### Crystals of space group Pnnm: volume per atom and density

This page collects calculated volume per atom and density for 9 crystals of space group Pnnm. The calculations used PET-OMat-S+D3(BJ) as implemented in UPET. Unlike the other columns, the mean atomic mass needs no calculation and follows from the formula.

\begin{tabular}{lrrr}
\hline
crystal & volume per atom (Å³) & density (g/cm³) & mean atomic mass (u) \\
\hline
AlH3 & 9.30 & 1.3 & 7.5 \\
FeS2 & 13.17 & 5.0 & 40.0 \\
GaInCu2O4 & 12.47 & 6.3 & 47.0 \\
SrCl2 & 33.10 & 2.7 & 52.8 \\
FeAs2 & 14.77 & 7.7 & 68.6 \\
FeSe2 & 16.05 & 7.4 & 71.3 \\
RuAs2 & 16.64 & 8.3 & 83.6 \\
In4Se3 & 27.49 & 6.0 & 99.5 \\
RuSb2 & 21.06 & 9.1 & 114.9 \\
\hline
\end{tabular}

The largest volume per atom in the table belongs to SrCl2 (33.10 Å³), the smallest to AlH3 (9.30 Å³). There is a general tendency for the mean atomic mass to be higher in crystals where the volume per atom is larger. An exception appears with SrCl2, whose volume per atom of 33.10 Å³ exceeds that of RuAs2 (16.64 Å³). Its mean atomic mass, 52.8 u, is nevertheless lower than that of RuAs2, 83.6 u.